Crystals that contain selenium, formation energy, mean nearest-neighbour distance and effective hole mass

The numbers in this table are calculated, not measured: formation energy, mean nearest-neighbour distance and effective hole mass for 12 crystals that contain selenium, from PBE+D4 runs in CP2K 2026.2. The mean atomic mass doesn't depend on the calculations at all. It follows from the formula.

```
crystal      structure  mean atomic mass (u)  formation energy (eV/atom)  mean nearest-neighbour distance (Å)  hole mass (mₑ)
Bi2SeO2         I4/mmm                105.79                       −1.06                               2.5245             0.5
ZnCd3Te2SeS         Cm                 96.11                       −0.50                               2.5399             0.2
Zn8Te4Se3S       I-4m2                 81.40                       −0.57                               2.4854             0.2
Li3PSe2S2         Fmm2                 34.23                       −0.86                               2.2501             1.0
Mg3CdSe2S2          Cm                 50.92                       −1.19                               2.4834             0.6
MgZn2Se2S        I-4m2                 57.51                       −0.91                               2.4307             0.3
MgZn2Se3         I-4m2                 65.33                       −0.86                               2.4871             0.3
BaMgSe2           R-3m                 79.89                       −1.56                               2.9335             0.3
AlGaTeSe          P3m1                 75.82                       −0.48                               2.5281             0.2
InSbSe3            R3m                 94.70                       −0.39                               2.7774             0.4
Li3PSe4          I-42m                 45.96                       −0.71                               2.3512             0.9
Zn2HgSe2S        I-4m2                 86.89                       −0.57                               2.4499             0.1
```

There is a general tendency for a larger mean nearest-neighbour distance to come with a higher mean atomic mass. BaMgSe2 and Bi2SeO2 don't fit this. The mean nearest-neighbour distance of BaMgSe2 is larger (2.9335 Å vs. 2.5245 Å), but its mean atomic mass of 79.89 u is lower than the 105.79 u of Bi2SeO2.

The mean nearest-neighbour distance of BaMgSe2 is largest in the table at 2.9335 Å, while that of Li3PSe2S2 is smallest at 2.2501 Å. For Zn8Te4Se3S and Mg3CdSe2S2 the mean nearest-neighbour distance is close, 2.4854 Å against 2.4834 Å. The mean atomic mass is not: 81.40 u against 50.92 u.